# Table of density and volume per atom for crystals that contain strontium

For 16 crystals that contain strontium, the table gives the density and volume per atom as calculated with rigid-ion Morse using LAMMPS. The mean atomic mass is derived from the formula alone.

```json
[
  {"crystal": "SrAl2SnO6", "structure": "R32", "density (g/cm³)": 5.6, "volume per atom (Å³)": 10.51, "mean atomic mass (u)": 35.6},
  {"crystal": "SrZrFe2O6", "structure": "R32", "density (g/cm³)": 5.6, "volume per atom (Å³)": 11.37, "mean atomic mass (u)": 38.7},
  {"crystal": "BaSr2Ti3O9", "structure": "P4/mmm", "density (g/cm³)": 5.4, "volume per atom (Å³)": 12.32, "mean atomic mass (u)": 40.0},
  {"crystal": "SrTiO3", "structure": "P6_3/mmc", "density (g/cm³)": 4.8, "volume per atom (Å³)": 12.58, "mean atomic mass (u)": 36.7},
  {"crystal": "Sr3Ti2O7", "structure": "I4/mmm", "density (g/cm³)": 5.0, "volume per atom (Å³)": 13.13, "mean atomic mass (u)": 39.2},
  {"crystal": "Sr2ZrTiO6", "structure": "P4/mcc", "density (g/cm³)": 5.2, "volume per atom (Å³)": 13.15, "mean atomic mass (u)": 41.0},
  {"crystal": "SrSc2TiO6", "structure": "P4/mmm", "density (g/cm³)": 4.0, "volume per atom (Å³)": 13.25, "mean atomic mass (u)": 32.1},
  {"crystal": "Sr3ZrSn2O9", "structure": "P4/mmm", "density (g/cm³)": 5.9, "volume per atom (Å³)": 13.80, "mean atomic mass (u)": 49.0},
  {"crystal": "Ba2SrZrSn2O9", "structure": "P3m1", "density (g/cm³)": 6.5, "volume per atom (Å³)": 14.11, "mean atomic mass (u)": 55.7},
  {"crystal": "BaSrZrSnO6", "structure": "Pmm2", "density (g/cm³)": 6.2, "volume per atom (Å³)": 14.17, "mean atomic mass (u)": 53.1},
  {"crystal": "BaSr2Zr2SnO9", "structure": "Cmmm", "density (g/cm³)": 5.9, "volume per atom (Å³)": 14.24, "mean atomic mass (u)": 50.5},
  {"crystal": "BaSrZn2O4", "structure": "Amm2", "density (g/cm³)": 5.9, "volume per atom (Å³)": 14.73, "mean atomic mass (u)": 52.5},
  {"crystal": "SrCaO2", "structure": "P4/mmm", "density (g/cm³)": 4.3, "volume per atom (Å³)": 15.34, "mean atomic mass (u)": 39.9},
  {"crystal": "BaSr3Zr2O8", "structure": "Amm2", "density (g/cm³)": 5.2, "volume per atom (Å³)": 16.15, "mean atomic mass (u)": 50.8},
  {"crystal": "BaSrO2", "structure": "P-3m1", "density (g/cm³)": 5.6, "volume per atom (Å³)": 18.94, "mean atomic mass (u)": 64.2},
  {"crystal": "Ba3SrO4", "structure": "Pm-3m", "density (g/cm³)": 5.9, "volume per atom (Å³)": 19.95, "mean atomic mass (u)": 70.5}
]
```

The density and the mean atomic mass mostly rise together across the table. One exception is SrAl2SnO6. It has a higher density than SrCaO2, 5.6 g/cm³ against 4.3 g/cm³, but a lower mean atomic mass, 35.6 u against 39.9 u.

SrCaO2 has heavier atoms than SrAl2SnO6 and is still less dense. This follows from its larger volume per atom, 15.34 Å³ against 10.51 Å³, with density being mean atomic mass over volume per atom. Averaged over the 5 crystals that contain tin, the density is 6.0 g/cm³, against 5.2 g/cm³ for the rest.